For 11 crystals that contain selenium, I calculated band gaps with PBE in Quantum ESPRESSO 7.5, and the table collects them. Before these runs, all structures were relaxed with PBEsol. Mean atomic mass in the table comes from the formula, not from the calculations.

\begin{tabular}{lrr}
\hline
crystal & mean atomic mass (u) & band gap (eV) \\
\hline
K4TiSe4 (P-43m) & 57.8 & 2.130 \\
Mg4TeSe3 (P3m1) & 57.7 & 1.717 \\
Sr2SeSO2 (Cc) & 53.0 & 1.209 \\
Na2SnSe3 (P-1) & 66.9 & 1.143 \\
Pb5Te4Se (I4/mmm) & 162.5 & 0.429 \\
ZrCu2PbSe4 (Pm) & 92.7 & 0.169 \\
ZnHgSe2 (P3m1) & 106.0 & 0.000 \\
PdSe2 (Pa-3) & 88.1 & 0.000 \\
Sc2ZrAs2Se2 (Pmmm) & 69.8 & 0.000 \\
Ag2Se (I4/mmm) & 98.2 & 0.000 \\
PdTeSe (Pca2\_1) & 104.3 & 0.000 \\
\hline
\end{tabular}

There is a tendency for band gap and mean atomic mass to move in opposite directions: where the band gap is larger, the mean atomic mass is usually lower. An exception shows up with Pb5Te4Se, whose band gap of 0.429 eV is larger than that of PdSe2 (0.000 eV). Its mean atomic mass, 162.5 u, is nonetheless higher than the 88.1 u of PdSe2.